**Computed linear thermal expansion coefficient at 300 K, elastic constant C44 and heat capacity at 300 K across crystals that contain nickel**

Calculated with PET-OMAD-S in UPET 0.3.1, the linear thermal expansion coefficient at 300 K, elastic constant C44 and heat capacity at 300 K of 7 crystals that contain nickel are collected in the table below.

```
crystal,linear thermal expansion at 300 K (×10⁻⁶/K),C44 (GPa),isobaric heat capacity at 300 K (J/(K·mol of atoms))
NiP2 (Pa-3),8.6,68.61,21.2
AlNi (CsCl type),14.0,113.22,23.0
Ni3Se2 (R32),12.3,48.19,23.6
NiCu3 (P-6m2),14.0,49.34,23.9
ZrAlNi2 (Heusler),13.5,35.84,23.9
HfNi2 (cubic Laves),11.1,93.54,23.9
NiIr3 (P-6m2),7.5,106.54,24.1
```

The highest elastic constant C44 in the table belongs to AlNi, at 113.22 GPa, and the lowest to ZrAlNi2, at 35.84 GPa. Across the table, the linear thermal expansion coefficient at 300 K says little about the elastic constant C44.